Table of volume per atom and density for crystals of space group P2/m that contain oxygen

This entry gives the calculated volume per atom and density for 17 crystals of space group P2/m that contain oxygen, obtained with rigid-ion Morse in LAMMPS. Unlike the other columns, the mean atomic mass follows directly from the formula, not from the calculations.

```
crystal    volume per atom (Å³)  density (g/cm³)  mean atomic mass (u)
ZrTi3O8                   11.04              4.5                    30
Ge3SnO8                   10.00              6.4                    39
ZrGe3O8                   10.22              5.9                    36
CoNi3O4                    9.28              6.7                    37
Si2GeSnO8                  9.45              5.5                    31
Si3GeO8                    8.61              4.6                    24
SiGe2SnO8                  9.73              6.0                    35
Zr2GeSnO8                 11.72              5.9                    42
Zr3SiO8                   11.66              5.1                    36
Li2CoGeO4                  8.95              4.9                    26
MnNiO2                    10.05              6.0                    36
SiSn3O8                   11.02              6.4                    43
GeSn3O8                   11.29              6.8                    46
MnNi3O4                    9.61              6.4                    37
Ca5ZnO6                   12.90              3.9                    30
SiGeSn2O8                 10.36              6.2                    39
TiSi3O8                    8.84              4.1                    22
```

As a rule, the mean atomic mass is higher where the density is higher, with some exceptions. CoNi3O4 runs against this trend. Its density is higher than that of Zr2GeSnO8 (6.7 g/cm³ against 5.9 g/cm³), yet its mean atomic mass is lower (37 u against 42 u). The atoms of Zr2GeSnO8 weigh more on average than those of CoNi3O4, but they also occupy more space (11.72 Å³ against 9.28 Å³ per atom). This makes Zr2GeSnO8 the less dense crystal. Likewise, Si3GeO8 has a higher density than Ca5ZnO6 (4.6 g/cm³ against 3.9 g/cm³) and still a lower mean atomic mass (24 u against 30 u). More room per atom makes Ca5ZnO6 less dense than Si3GeO8: the volume per atom is 12.90 Å³ for Ca5ZnO6 and 8.61 Å³ for Si3GeO8, which more than offsets the heavier atoms of Ca5ZnO6. No crystal here exceeds GeSn3O8 in density (6.8 g/cm³), and none falls below Ca5ZnO6 (3.9 g/cm³). The mean density is 6.2 g/cm³ for the 7 crystals that contain tin and 5.2 g/cm³ for all other entries.